## Computed values of formation energy, elastic constant C11 and shear modulus for crystals of three elements

In the following table I have gathered the formation energy, elastic constant C11 and shear modulus of 12 crystals of three elements, which were obtained from PET-MAD-S 1.6+D3(BJ) calculations carried out in UPET. While the other values come from the calculations, the mean atomic mass is fixed by the formula of each crystal.

| crystal | structure | mean atomic mass (u) | formation energy (eV/atom) | C11 (GPa) | shear modulus (GPa) |
|---|---|---|---|---|---|
| Y4As2Se3 | P-6m2 | 82.5 | -1.696 | 114.71 | 26.7 |
| LiGaS2 | I-42d | 35.2 | -1.276 | 68.97 | 24.0 |
| ScSbI6 | R3 | 116.0 | -1.178 | 28.98 | 7.5 |
| HfPtSi | half-Heusler | 133.9 | -1.081 | 251.74 | 69.7 |
| LiAsCl6 | R-3 | 36.8 | -0.967 | 40.83 | 13.7 |
| Ga4Se3S | P3m1 | 68.5 | -0.720 | 105.09 | 21.5 |
| ZnHgS2 | P3m1 | 82.5 | -0.625 | 87.37 | 19.8 |
| Al6As5P | P3m1 | 47.3 | -0.605 | 134.85 | 41.4 |
| AlGa2P3 | I-4m2 | 43.2 | -0.585 | 157.36 | 49.3 |
| AsTeI | P3m1 | 109.8 | -0.257 | 58.65 | 14.4 |
| Ru4Ge3Sn | R3 | 92.6 | -0.207 | 256.52 | 70.9 |
| GaBN2 | P-6m2 | 27.1 | 0.010 | 390.19 | 20.0 |

The elastic constant C11 ranges from 28.98 GPa for ScSbI6, which has the lowest elastic constant C11, up to 390.19 GPa for GaBN2, which has the highest elastic constant C11. The shear modulus and the elastic constant C11 appear to be linked, since a higher shear modulus generally comes with a higher elastic constant C11 in this set. An example that breaks the trend is Al6As5P, whose shear modulus of 41.4 GPa is higher than the 20.0 GPa of GaBN2, but whose elastic constant C11 of 134.85 GPa is lower than the 390.19 GPa of GaBN2.